## Effective electron mass, formation energy, effective hole mass and band gap of crystals of space group C2/m

The table below lists the effective electron mass, formation energy, effective hole mass and band gap of 11 crystals of space group C2/m, all calculated with r2SCAN in VASP 6.6.1.

| crystal | electron mass (mₑ) | formation energy (eV/atom) | hole mass (mₑ) | band gap (eV) |
|---|---|---|---|---|
| Al3In5N8 | 0.2 | −0.3751 | 0.7 | 1.67 |
| ZrPt2SnS8 | 0.4 | −0.7400 | 0.9 | 0.72 |
| HfTi2SiO8 | 1.2 | −3.3170 | 2.3 | 2.20 |
| YSc4AlN6 | 0.3 | −1.9352 | 0.4 | 0.61 |
| AlGa2N3 | 0.2 | −0.6189 | 0.7 | 1.48 |
| Mg4ZnO5 | 0.4 | −2.7464 | 1.2 | 4.36 |
| Y3Al4N7 | 0.4 | −1.5063 | 0.6 | 1.63 |
| Mg4Zn2CdO7 | 0.3 | −2.3111 | 1.2 | 2.26 |
| ScGa2In3N6 | 0.2 | −0.3552 | 0.6 | 1.49 |
| ScInO3 | 0.4 | −2.7936 | 2.7 | 3.53 |
| Ge3SnO8 | 0.2 | −1.8408 | 1.4 | 2.04 |

- The formation energy ranges from −3.3170 eV/atom for HfTi2SiO8 up to −0.3552 eV/atom for ScGa2In3N6.
- As a rule, a larger effective electron mass tends to come with a lower formation energy in this table, though not in every case.
- A departure from this is found for ZrPt2SnS8 and YSc4AlN6. Although the effective electron mass of ZrPt2SnS8 is larger (0.4 mₑ versus 0.3 mₑ), its formation energy is higher (−0.7400 eV/atom versus −1.9352 eV/atom).
- The mean formation energy is −2.6018 eV/atom for the 5 crystals that contain oxygen and −0.9218 eV/atom for those that do not.